**The band gap, density and mean nearest-neighbour distance of crystals of space group I-42d from calculation**

For 11 crystals of space group I-42d, the band gap, density and mean nearest-neighbour distance given below were calculated with vdW-DF-cx in SIESTA.

```
crystal  band gap (eV)  density (g/cm³)  mean nearest-neighbour distance (Å)
MgSiN2            3.44              3.1                                1.855
Ge2SiN4           2.35              5.0                                1.788
AlAgS2            2.03              3.9                                2.348
CuBSe2            1.70              5.6                                2.181
AlAgSe2           1.27              4.9                                2.479
AlCuTe2           1.19              5.1                                2.611
MgSnN2            1.00              4.9                                2.107
ZnSnP2            0.75              4.4                                2.431
CdGeP2            0.65              4.5                                2.419
SiSnAs2           0.00              5.1                                2.532
Si3Sn             0.00              4.5                                2.582
```

The 4 crystals that contain tin have a mean band gap of 0.44 eV, the others one of 1.80 eV. The mean nearest-neighbour distance broadly decreases as the band gap increases across the table. One departure from this trend concerns AlCuTe2 and CdGeP2. Although the band gap of AlCuTe2 is larger (1.19 eV versus 0.65 eV), its mean nearest-neighbour distance is larger (2.611 Å versus 2.419 Å). Comparing AlAgS2 with MgSnN2 gives a further deviation, since AlAgS2 combines the larger band gap (2.03 eV, against 1.00 eV for MgSnN2) with the larger mean nearest-neighbour distance (2.348 Å, against 2.107 Å).